Density of states near the Fermi level and defect formation energy across silicon vacancies

For 9 silicon vacancies, I give the density of states near the Fermi level and defect formation energy below. These are calculated values, obtained with PBEsol as implemented in the unnamed plane-wave code.

| crystal | crystal structure | defect | DOS within 0.4 eV of the Fermi level (states/eV per atom) | defect formation energy (eV) |
|---|---|---|---|---|
| Sc4Ir7Si6 | Im-3m | Si vacancy, cell of 33 atoms | 0.516 | 3.861 |
| Ta2W3Si5Ge5 | Cm | Si vacancy (next to 1 Ge, 4 Si, 4 Ta and 1 W), cell of 44 atoms | 0.304 | 3.186 |
| VW4Si7Ge3 | Cm | Si vacancy (site 6 of 7), cell of 29 atoms | 0.371 | 2.881 |
| CoNiPtSi3 | R3m | Si vacancy (next to 1 Co, 3 Ni, 3 Pt and 3 Si), cell of 23 atoms | 0.506 | 2.429 |
| Hf4Ti3IrSi8 | Pm | Si vacancy (site 6 of 8), cell of 31 atoms | 0.445 | 1.709 |
| ZrTiSi4 | Amm2 | Si vacancy (site 4 of 4), cell of 53 atoms | 0.277 | 1.687 |
| ZrTi3Si8 | Amm2 | Si vacancy (next to 6 Si, 4 Ti and 2 Zr), cell of 35 atoms | 0.307 | 1.327 |
| SiGe2Pb | P3m1 | Si vacancy, cell of 35 atoms | 0.219 | −0.173 |
| Si5Ge5Pb2 | P3m1 | Si vacancy (site 5 of 5), cell of 35 atoms | 0.204 | −0.581 |

On the whole, the defect formation energy follows the density of states near the Fermi level: a higher density of states near the Fermi level mostly comes with a higher defect formation energy. The Si vacancy in Hf4Ti3IrSi8 and the Si vacancy in Ta2W3Si5Ge5 do not fit the tendency. With 0.445 states/eV per atom against 0.304 states/eV per atom, the Si vacancy in Hf4Ti3IrSi8 has the higher density of states near the Fermi level, while its defect formation energy of 1.709 eV is lower than the 3.186 eV of the Si vacancy in Ta2W3Si5Ge5. The Si vacancy in Ta2W3Si5Ge5 and the Si vacancy in ZrTi3Si8 have nearly the same density of states near the Fermi level (0.304 states/eV per atom and 0.307 states/eV per atom), but clearly different defect formation energies: 3.186 eV and 1.327 eV. The defect formation energy is highest for the Si vacancy in Sc4Ir7Si6 and lowest for the Si vacancy in Si5Ge5Pb2, at 3.861 eV and −0.581 eV respectively. The defects are neutral, and their energies are for atoms exchanged with the pure elements.